Calculated ionisation energy and minimum direct gap of films that contain arsenic

The table lists the ionisation energy and minimum direct gap of 14 films that contain arsenic, calculated with PBEsol in GPAW with local orbitals.

| crystal | crystal structure | film | ionisation energy (eV) | minimum direct gap (eV) |
|---|---|---|---|---|
| Al2B3AsN6(11-20) | – | 8 Å, As at the surface | 5.755 | 2.49 |
| MgAs2O6(100) | P4_2/mnm | 8.9 Å | 8.145 | 1.61 |
| AlGa2BAs4(11-20) | P3m1 | 3.8 Å | 5.169 | 1.45 |
| AlBSbAs(11-20) | R3m | 3.8 Å | 5.149 | 1.37 |
| GaAlAs2(11-20) | P3m1 | 6.0 Å | 5.321 | 1.27 |
| Ga2SbAs(11-20) | R3m | 8.3 Å | 4.652 | 1.00 |
| AlGa2SbAs2(010) | Imm2 | 8.3 Å | 4.708 | 0.99 |
| AlInSbAs(11-20) | P3m1 | 10.8 Å | 4.888 | 0.94 |
| Ga3SbAs2(010) | Imm2 | 12.4 Å | 4.509 | 0.74 |
| ZnSiSbAs(11-20) | – | 8 Å, As at the surface | 4.811 | 0.64 |
| AsP(11-20) | R3m | 5.4 Å | 4.965 | 0.63 |
| AlIn2SbAs2(11-20) | P3m1 | 6.5 Å | 4.864 | 0.47 |
| Ga3InSbAs3(010) | Cm | 6.2 Å | 4.872 | 0.46 |
| Zn2Si2BiSb2As(11-20) | – | 8 Å, Bi at the surface | 4.341 | 0.37 |

Across the table, the ionisation energy spans from 4.341 eV for Zn2Si2BiSb2As(11-20) up to 8.145 eV for MgAs2O6(100). On the whole, the ionisation energy and the minimum direct gap rise together, with a higher ionisation energy mostly matching a larger minimum direct gap. AsP(11-20) and Ga2SbAs(11-20) run against this tendency. AsP(11-20) has the higher ionisation energy of the two (4.965 eV against 4.652 eV), yet its minimum direct gap is smaller (0.63 eV against 1.00 eV). The mean ionisation energy is 4.755 eV among the 9 crystals that contain antimony and 5.871 eV among the others.